Calculated density, formation energy and volume per atom for crystals of space group Pm

This entry gives density, formation energy and volume per atom for 9 crystals of space group Pm. The values come from PBEsol calculations in GPAW. Mean atomic mass comes from the formula alone, not from the calculations.

```
crystal        density (g/cm³)  formation energy (eV/atom)  mean atomic mass (u)  volume per atom (Å³)
Fe4CoPd                    9.0                      0.0562                 64.79                11.934
Si8GeC7                    3.5                     −0.0032                 23.84                11.405
ScRh6Te2C2                 9.4                     −0.1402                 85.60                15.057
PdPt2RuSi2Ge2             11.0                     −0.5944                 99.89                15.079
CoNiPt2Si4                 9.7                     −0.6794                 77.52                13.302
HfTi3Si4                   6.0                     −0.8436                 54.30                15.154
Ta2NbPO2                  10.8                     −1.2748                 86.30                13.270
Mg2ZnCdS2O2                4.0                     −1.4502                 40.31                16.865
Hf2TiVO8                   4.4                     −2.9775                 48.65                18.252
```

For volume per atom, the top value is 18.252 Å³, for Hf2TiVO8. The bottom value is 11.405 Å³, for Si8GeC7. Formation energy and volume per atom tend to move in opposite directions. Where the formation energy is higher, the volume per atom is mostly smaller.

PdPt2RuSi2Ge2 goes against this: its formation energy is higher than that of Ta2NbPO2 (−0.5944 eV/atom against −1.2748 eV/atom), yet its volume per atom is larger (15.079 Å³ against 13.270 Å³). Split the table by whether the crystals contain oxygen. The 3 that do have a mean volume per atom of 16.129 Å³. The others average 13.655 Å³.